Calculated outward shift of the neighbours, defect formation energy and maximum shift of a host atom for point defects in crystals that contain phosphorus

Using the unnamed code with PBEsol, we obtained the outward shift of the neighbours, defect formation energy and maximum shift of a host atom of 10 point defects in crystals that contain phosphorus, listed in the table below.

\begin{tabular}{lrrrrr}
\hline
crystal & crystal structure & defect & mean outward shift of neighbours (Å) & defect formation energy (eV) & max. shift of a host atom (Å) \\
\hline
InBP2 & P3m1 & In-on-B antisite, cell of 36 atoms & 0.397 & -0.87 & 0.5 \\
Al2In5P5N2 & Imm2 & P-on-N antisite (next to 2 Al and 2 In), cell of 28 atoms & 0.298 & -0.50 & 0.4 \\
AlGa5As3P3 & Cm & As-on-P antisite (site 1 of 3), cell of 36 atoms & 0.064 & 0.19 & 0.1 \\
Mg2VGaP4 & I-4 & Ga-on-V antisite, cell of 32 atoms & 0.092 & 0.93 & 0.2 \\
Fe3P & I-4 & Fe vacancy (next to 10 Fe and 4 P), cell of 31 atoms & -0.026 & 1.20 & 0.1 \\
Li2AuP & P6\_3/mmc & Au-on-P antisite, +1.2\% biaxial strain in the (0001) plane, cell of 72 atoms & 0.058 & 1.24 & 0.2 \\
Al2InP3 & P3m1 & P vacancy (next to 3 Al and 1 In), −2.4\% biaxial strain in the (0001) plane, cell of 23 atoms & -0.198 & 3.30 & 0.8 \\
CaCuP & P6\_3/mmc & P vacancy, cell of 23 atoms & 0.124 & 3.87 & 0.1 \\
TaNbAsP & Imm2 & As-on-Ta antisite, cell of 36 atoms & 0.039 & 3.95 & 0.2 \\
Na3InP2O8 & C2/m & O vacancy (site 1 of 3), cell of 41 atoms & -0.191 & 4.46 & 0.2 \\
\hline
\end{tabular}

- The defect formation energy is highest for the O vacancy in Na3InP2O8 at 4.46 eV and lowest for the In-on-B antisite in InBP2 at -0.87 eV.
- As the outward shift of the neighbours grows, the defect formation energy tends to fall, though not in every case.
- Compare the P vacancy in CaCuP and the Fe vacancy in Fe3P: the outward shift of the neighbours is 0.124 Å for the P vacancy in CaCuP and -0.026 Å for the Fe vacancy in Fe3P, while the defect formation energy is 3.87 eV and 1.20 eV. Against the tendency, the defect formation energy of the P vacancy in CaCuP is higher.

Each defect is neutral, and its energy assumes atoms are exchanged with the pure elements.